**Crystals of space group R-3m: calculated band gap and minimum optical phonon frequency**

We report the band gap and minimum optical phonon frequency of 12 crystals of space group R-3m. Every value results from a calculation with r2SCAN in GPAW.

```
crystal   band gap (eV)  min. optical phonon at Γ (cm⁻¹)
B                 1.601                            487.8
NaCrS2            1.761                            149.2
MgSn              0.000                            136.9
NaCrSe2           1.060                            132.6
SrSi2             0.000                            129.5
MgHf              0.000                            112.0
Sb                0.000                            111.0
SrAs2C            1.028                             78.4
CaGa2As2          0.189                             75.8
NaBiSe2           1.445                             66.2
YTlS2             1.750                             47.2
NaAs3             0.324                            -32.5
```

The entries do not reveal a consistent dependence of the minimum optical phonon frequency on the band gap. B has the highest minimum optical phonon frequency in the table (487.8 cm⁻¹), and NaAs3 has the lowest minimum optical phonon frequency (-32.5 cm⁻¹). For the 3 entries that contain arsenic, the average minimum optical phonon frequency comes to 40.6 cm⁻¹, while the remaining entries average 152.5 cm⁻¹.

A minus sign in front of a frequency marks it as imaginary. Such a mode means that the crystal is unstable in the structure listed.